Calculations with rev-vdW-DF2 in CP2K supplied the distance to the site's neighbours and change in volume per atom for the 9 point defects in crystals that contain zirconium listed here.

| crystal | crystal structure | defect | mean distance to neighbours (Å) | change in volume (%) |
|---|---|---|---|---|
| ZrTeSe | P-6m2 | 25% As | 2.6310 | -3.79 |
| ZrMoTe4 | P-6m2 | 25% Br | 2.7237 | -2.27 |
| ZrTiAl2Sb2 | F222 | 8.33% As | 3.1475 | -1.16 |
| ZrCl3 | P6_3/mcm | 25% Hf, +1.6% biaxial strain in the (0001) plane | 2.5059 | -0.53 |
| ZrSnSe4 | P-3m1 | 11.1% In | 2.8083 | 0.00 |
| ZrSnSe3S | P3m1 | Br-doped, −1% biaxial strain in the (0001) plane, cell of 24 atoms | 2.8181 | 0.16 |
| ZrTiPt2Te8 | P2/m | 6.25% Bi | 2.8153 | 0.44 |
| ZrHfSe4 | P-3m1 | 12.5% Sb | 3.0470 | 1.29 |
| ZrAlMoN3 | I4mm | 6.67% S | 2.4374 | 3.43 |

Within this set, distance to the site's neighbours and change in volume per atom vary without an evident link. The spread in distance to the site's neighbours is bounded by ZrAlMoN3 with 6.67% S, at 2.4374 Å, and ZrTiAl2Sb2 with 8.33% As, at 3.1475 Å.